## Data set on phosphorus-doped crystals that contain tellurium, with distance to the site's neighbours and change in volume per atom

Listed are 11 phosphorus-doped crystals that contain tellurium with their distance to the site's neighbours and change in volume per atom, as calculated in VASP with PBE+D3(BJ).

| crystal | crystal structure | defect | mean distance to neighbours (Å) | change in volume (%) |
|---|---|---|---|---|
| SbTe | P-3m1 | P-doped, cell of 36 atoms | 3.008 | -1.712 |
| BiSbTe2Se | R3m | P-doped, cell of 35 atoms | 2.911 | -1.211 |
| BiSbTe2S | R3m | P-doped, cell of 35 atoms | 2.877 | -0.841 |
| Bi6TeSe5 | P3m1 | P-doped, cell of 36 atoms | 2.740 | -1.249 |
| BiSbTe3 | R-3m | P-doped, cell of 30 atoms | 2.660 | -2.357 |
| Sb2TeSe | P3m1 | P-doped, cell of 36 atoms | 2.645 | -1.654 |
| TeSe | P3_221 | P-doped, +1.6% biaxial strain in the (0001) plane, cell of 24 atoms | 2.570 | -1.766 |
| ScSbTe2Se | R3m | P-doped, cell of 35 atoms | 2.536 | -2.065 |
| Pt2TeSeS2 | P3m1 | P-doped, cell of 24 atoms | 2.457 | -0.608 |
| W2TeS3 | P3m1 | P-doped, cell of 24 atoms | 2.438 | -0.676 |
| GaInTeSe | P-6m2 | P-doped, cell of 32 atoms | 2.358 | -2.393 |

Of the crystals listed, P-doped Pt2TeSeS2 had the largest change in volume per atom, -0.608 %, and P-doped GaInTeSe the smallest change in volume per atom, -2.393 %. No clear relation between distance to the site's neighbours and change in volume per atom was found in this table.